# Calculated density of states near the Fermi level and elastic constant C11 for crystals that contain oxygen

Using VASP with PBEsol, we calculated the density of states near the Fermi level and elastic constant C11 for 7 crystals that contain oxygen. The table shows what came out.

```
crystal         structure  DOS within 0.2 eV of the Fermi level (states/eV per atom)  C11 (GPa)
ReO3            ReO3 type                                                        0.2     659.26
InHgO              P4/mmm                                                        0.4      92.25
Ti2O3                R-3c                                                        0.6     353.42
MgTaO3   cubic perovskite                                                        0.3     419.51
YTiO3    cubic perovskite                                                        0.4     380.29
PdAs2O6             P-31m                                                        0.4     325.41
LiO              P6_3/mmc                                                        1.2     174.04
```

Of the crystals in the table, LiO has the highest density of states near the Fermi level, at 1.2 states/eV per atom, and ReO3 has the lowest density of states near the Fermi level, at 0.2 states/eV per atom. The elastic constant C11 and the density of states near the Fermi level mostly move in opposite directions here. The tendency does not hold everywhere. Compare Ti2O3 and InHgO: the elastic constant C11 is 353.42 GPa for Ti2O3 and 92.25 GPa for InHgO, while the density of states near the Fermi level is 0.6 states/eV per atom for Ti2O3 and 0.4 states/eV per atom for InHgO, so the density of states near the Fermi level of Ti2O3 is higher.